# Density of states near the Fermi level and work function in a set of films with (11-20) faces

Listed below are 18 films with (11-20) faces together with their density of states near the Fermi level and work function, each obtained from an r2SCAN+SOC calculation in the unnamed plane-wave code. Note on method: the structures were relaxed with PBEsol ahead of, and independently of, the calculations reported here.

\begin{tabular}{lrrrr}
\hline
crystal & crystal structure & film & DOS within 0.2 eV of the Fermi level (states/eV per atom) & work function (eV) \\
\hline
Th3Zn4Hg2(11-20) & – & 7 Å, Zn at the surface & 0.961 & 3.71 \\
Th3Cd4Hg2(11-20) & – & 7 Å, Cd at the surface & 0.949 & 3.98 \\
La2Al2I(11-20) & P6\_3/mmc & 6.5 Å & 0.784 & 3.32 \\
InCuO2(11-20) & P3m1 & 8.6 Å & 0.545 & 4.82 \\
TaNbN(11-20) & P3m1 & 7.7 Å & 0.544 & 3.62 \\
ZrWC2(11-20) & P-6m2 & 7.7 Å & 0.540 & 3.89 \\
Ta2BP(11-20) & – & 8 Å, B at the surface & 0.496 & 4.41 \\
Ta10B3P5C2(11-20) & – & 8 Å, C at the surface & 0.480 & 4.17 \\
TaC(11-20) & WC type & 6.0 Å & 0.470 & 4.02 \\
ScTaC2(11-20) & R-3m & 4.8 Å & 0.434 & 3.88 \\
BaSi2(11-20) & P6/mmm & 4.1 Å & 0.426 & 3.31 \\
Ta2AsP(11-20) & P-6m2 & 8.3 Å & 0.378 & 4.30 \\
SrZnGaPt(11-20) & R3m & 6.5 Å & 0.367 & 2.86 \\
GaInTe2(11-20) & R-3m & 8.5 Å & 0.348 & 4.68 \\
GePb2C(11-20) & R3m & 6.1 Å & 0.338 & 3.45 \\
Li4MgHg2Ge(11-20) & R3m & 4.6 Å & 0.335 & 3.46 \\
TiTaC2(11-20) & R-3m & 7.7 Å & 0.326 & 3.93 \\
ZnSiSb2(11-20) & R3m & 10.7 Å & 0.194 & 4.63 \\
\hline
\end{tabular}

In this table the work function and the density of states near the Fermi level vary without any obvious connection to one another. Although the work function of La2Al2I(11-20) (3.32 eV) is close to that of BaSi2(11-20) (3.31 eV), their densities of states near the Fermi level differ markedly: 0.784 states/eV per atom against 0.426 states/eV per atom. The highest density of states near the Fermi level in the table belongs to Th3Zn4Hg2(11-20) (0.961 states/eV per atom). The lowest density of states near the Fermi level belongs to ZnSiSb2(11-20) (0.194 states/eV per atom). Splitting the table, the 3 entries that contain mercury average 0.748 states/eV per atom in density of states near the Fermi level, compared with 0.445 states/eV per atom for the others.